## Crystals that contain nitrogen: Young's modulus and bulk modulus

Here are calculated values for 10 crystals that contain nitrogen, covering Young's modulus and bulk modulus, obtained with GFN1-xTB using tblite.

| crystal | Young's modulus (GPa) | bulk modulus (GPa) |
|---|---|---|
| B3PN2 (Imm2) | 539 | 272 |
| B4AsN3 (P-43m) | 517 | 280 |
| Ti4C3N (Pm-3m) | 350 | 266 |
| ZrTi4N5 (R-3m) | 308 | 236 |
| HfTi5C3N3 (Pm) | 304 | 230 |
| Ti6CN5 (P2/m) | 283 | 241 |
| B4As2PN (R3m) | 256 | 187 |
| AlB3P2N2 (P3m1) | 247 | 173 |
| Ti8C3N (C222) | 196 | 207 |
| Ga3BiN4 (Pm) | 76 | 93 |

Crystals with a higher bulk modulus tend to have a higher Young's modulus as well, though the trend is not strict. One pair that goes against the trend is B4AsN3 and B3PN2. The bulk modulus is 280 GPa for B4AsN3 and 272 GPa for B3PN2, while the Young's modulus is 517 GPa and 539 GPa, so the Young's modulus of B4AsN3 is lower despite its higher bulk modulus. B4AsN3 has the highest bulk modulus in the table at 280 GPa, while Ga3BiN4 has the lowest at 93 GPa.